# The density of states near the Fermi level and maximum atomic spin moment of point defects in crystals that contain cobalt

For 17 point defects in crystals that contain cobalt, the following table gives the density of states near the Fermi level and maximum atomic spin moment as calculated with LAK in VASP. The crystal structures come from an earlier relaxation with PBEsol.

```
crystal,crystal structure,defect,DOS within 0.4 eV of the Fermi level (states/eV per atom),max. spin moment of an atom (μB)
Co5Ru2Si2Ge2,P3m1,20% Al,0.497,1.975
Fe3Co4Ni5,Pm,20% Au,0.547,3.113
Fe3Co2Ni,P4/mmm,16.7% Pt,0.469,3.271
Co,fcc,"H interstitial, cell of 28 atoms",0.584,1.913
YCo5,P6/mmm,10% Cu,0.827,1.828
Fe5Co4Pt,P4/mmm,25% Ni,0.478,3.202
YCo2Ge2,I4/mmm,"Ni-doped, cell of 25 atoms",0.525,1.517
Co3RuSi4,R3,25% Al,0.198,0.828
Nb3Co3Si2Ge,P-6,16.7% Ga,0.617,1.429
Fe2Co3Ni3,P4mm,25% Ru,0.592,3.109
CoRuSi,P-62m,16.7% Ni,0.592,1.785
FeCoNiPt,Pmmm,25% Al,0.378,3.207
TaAlCo2,P4/mmm,25% Cu,0.528,1.487
TaNbAlCo,F-43m,"W-doped, cell of 32 atoms",0.633,1.581
Fe3CoNi8,Pmmm,12.5% Al,0.523,3.192
V2CoNiSi2,R3m,"V-on-Si antisite (next to 1 Co and 3 Ni), cell of 24 atoms",0.315,1.902
Co3NiSi4,P4/mmm,16.7% Fe,0.320,1.523
```

We find no clear connection between the density of states near the Fermi level and the maximum atomic spin moment of these crystals.